Calculated maximum shift of a host atom and outward shift of the neighbours of nitrogen vacancies

The following entries cover 7 nitrogen vacancies. Their maximum shift of a host atom and outward shift of the neighbours are calculated values, obtained with MACE-MPA-0 in MACE.

```
crystal,crystal structure,defect,max. shift of a host atom (Å),mean outward shift of neighbours (Å)
TaWMo2N4,P3m1,"N vacancy (next to 1 Mo and 3 W), cell of 31 atoms",0.448,-0.3
LiSiNO,Pca2_1,"N vacancy, cell of 31 atoms",0.233,-0.2
Ge3N4,I-43d,"N vacancy, cell of 27 atoms",0.168,-0.1
Si3GeSn2N8,Pm,"N vacancy (site 8 of 8), cell of 27 atoms",0.118,0.0
ScN,rock salt,"N vacancy, cell of 31 atoms",0.111,0.1
Ti5CN4,R-3m,"N vacancy (site 1 of 2), cell of 39 atoms",0.072,0.1
TaNbCN,R3m,"N vacancy, cell of 27 atoms",0.051,0.0
```

On the whole, the outward shift of the neighbours is smaller where the maximum shift of a host atom is larger. One exception is the N vacancy in ScN: its maximum shift of a host atom of 0.111 Å is larger than the 0.051 Å of the N vacancy in TaNbCN, but its outward shift of the neighbours, 0.1 Å, is larger than that of the N vacancy in TaNbCN, 0.0 Å.